## Calculated Young's modulus and elastic constant C44 of crystals of space group P-3m1

Calculations with PET-OMAD-S in UPET provided the Young's modulus and elastic constant C44 of 14 crystals of space group P-3m1, which are listed in the table below.

| crystal | Young's modulus (GPa) | C44 (GPa) |
|---|---|---|
| WMo5N6 | 508 | 289.0 |
| Ti3WN4 | 431 | 156.2 |
| TiTaN2 | 417 | 164.1 |
| ZrMo3C2N2 | 409 | 184.6 |
| ZrTaN2 | 409 | 177.9 |
| HfTaN2 | 388 | 151.8 |
| HfTaAlC | 250 | 116.6 |
| HfNbAlC | 234 | 109.2 |
| Ti2Nb4C3 | 172 | 39.2 |
| BaMg2P2 | 90 | 44.5 |
| Lu2ScIn9 | 61 | 21.3 |
| Cu3Pt2 | 60 | 4.3 |
| NbGaTe2 | 42 | 21.8 |
| Ca3Bi2 | 35 | 20.9 |

With 289.0 GPa, the elastic constant C44 of WMo5N6 is the highest in the table. That of Cu3Pt2, 4.3 GPa, is the lowest. A crystal with a higher elastic constant C44 usually also has a higher Young's modulus, with some exceptions. One counterexample is ZrMo3C2N2, whose elastic constant C44 of 184.6 GPa is higher than that of Ti3WN4 (156.2 GPa). Its Young's modulus of 409 GPa is nevertheless lower than the 431 GPa found for Ti3WN4. Of the crystals in the table, 6 contain nitrogen. Their mean elastic constant C44 is 187.3 GPa, against 47.2 GPa for the others.